The table covers 12 crystals that contain tin. Each row gives Young's modulus and elastic constant C11 as calculated with PBE, using GPAW 26.7.0.

```
crystal,Young's modulus (GPa),C11 (GPa)
Tl2SnF6 (P-3m1),19,41
Si4SnC5 (P3m1),355,407
LuAuSn (half-Heusler),107,129
MgCdSn2O6 (R3),149,260
Si5GeSnC5 (R3),296,353
MgAuSn (half-Heusler),72,98
SrSn2PbO6 (Fm-3m),214,271
SiSn (P-3m1),55,69
LiPd2Sn (Heusler),66,115
GeSnS2 (R3m),53,90
SnO2 (Fd-3m),41,86
LiScSn (half-Heusler),80,85
```

As a rule, though not a strict one, a crystal with a higher elastic constant C11 also has a higher Young's modulus. Compare LiPd2Sn with LiScSn. The elastic constant C11 is 115 GPa for LiPd2Sn and 85 GPa for LiScSn. The Young's modulus is 66 GPa and 80 GPa. So LiPd2Sn has the higher elastic constant C11 and yet the lower Young's modulus.